### Table of mean nearest-neighbour distance, bulk modulus and elastic constant C11 for crystals that contain ruthenium

These are my MACE-MPA-0 results from MACE for 17 crystals that contain ruthenium, listing the mean nearest-neighbour distance, bulk modulus and elastic constant C11 of each. Whether all of these crystals can be made is not something these calculations show. Some of them exist only on paper.

| crystal | structure | mean nearest-neighbour distance (Å) | bulk modulus (GPa) | C11 (GPa) |
|---|---|---|---|---|
| TiAgRhRu | F-43m | 2.7074 | 163 | 195 |
| CoRuSn2 | P6/mmm | 2.6529 | 138 | 214 |
| TiRuTe | half-Heusler | 2.6695 | 173 | 237 |
| Pd3Ru | Cu3Au type | 2.7618 | 183 | 239 |
| FeRu | CsCl type | 2.5671 | 211 | 260 |
| Al2CuRu | P4mm | 2.5707 | 152 | 267 |
| ZrRuPb2O6 | Fm-3m | 2.1879 | 162 | 273 |
| Sr3Ti2RuO9 | P4/mmm | 2.1300 | 168 | 279 |
| Ta4NiRu | I422 | 2.6237 | 230 | 317 |
| La3Al2RuO9 | P4/mmm | 2.0647 | 204 | 335 |
| AgRu3 | P4/mmm | 2.6756 | 178 | 370 |
| NiRu | P4/mmm | 2.6012 | 254 | 380 |
| Ta4CoRuMo2 | R-3m | 2.7371 | 274 | 427 |
| RuO2 | Pa-3 | 2.0194 | 285 | 449 |
| PtRu3 | Cu3Au type | 2.7190 | 322 | 501 |
| Co2Ir2Ru | I4/mmm | 2.5816 | 294 | 564 |
| IrRu5 | R32 | 2.6715 | 377 | 719 |

- The elastic constant C11 ranges from 195 GPa for TiAgRhRu up to 719 GPa for IrRu5.
- In general, the bulk modulus and the elastic constant C11 go up together here. Where the bulk modulus is higher, the elastic constant C11 tends to be higher too.
- It doesn't hold for every pair. For TiRuTe I get a bulk modulus of 173 GPa and an elastic constant C11 of 237 GPa, for Al2CuRu a bulk modulus of 152 GPa and an elastic constant C11 of 267 GPa, so TiRuTe has the higher bulk modulus but its elastic constant C11 is lower.
- Averaged over the 3 crystals that contain titanium, the elastic constant C11 is 237 GPa. For the rest it is 380 GPa.